**Calculated effective electron mass, mean nearest-neighbour distance and formation energy of crystals of three elements**

Calculations with LDA in GPAW supply the effective electron mass, mean nearest-neighbour distance and formation energy of 9 crystals of three elements, and these values make up the table below. The mean atomic mass in the table is not a result of the calculations. It follows directly from the chemical formula.

```
crystal,structure,electron mass (mₑ),mean nearest-neighbour distance (Å),mean atomic mass (u),formation energy (eV/atom)
Si3SnC4,P-43m,0.58,1.927,31,0.0796
TiSi7C8,P3m1,1.19,1.886,21,-0.2016
Ga2AsP,P3m1,0.15,2.378,61,-0.3341
Mg2FeH6,Fm-3m,0.85,1.692,12,-0.4990
VCoSi,half-Heusler,0.31,2.306,46,-0.6507
Sr2FeH6,Fm-3m,1.06,1.811,26,-0.7009
Ca4SiBr4,P-43m,0.16,2.867,56,-1.4866
K5SeCl3,P-62m,0.45,2.962,42,-1.5549
MgZnO2,P4/mmm,0.26,2.090,30,-2.3324
```

- A general tendency may be observed here: the larger the effective electron mass, the lower, as a rule, the mean atomic mass.
- The tendency does not hold in every case. Compare K5SeCl3 and MgZnO2: the former has the larger effective electron mass (0.45 mₑ against 0.26 mₑ), but its mean atomic mass is higher (42 u against 30 u).
- The effective electron mass is largest for TiSi7C8, which reaches 1.19 mₑ, and smallest for Ga2AsP, which has 0.15 mₑ.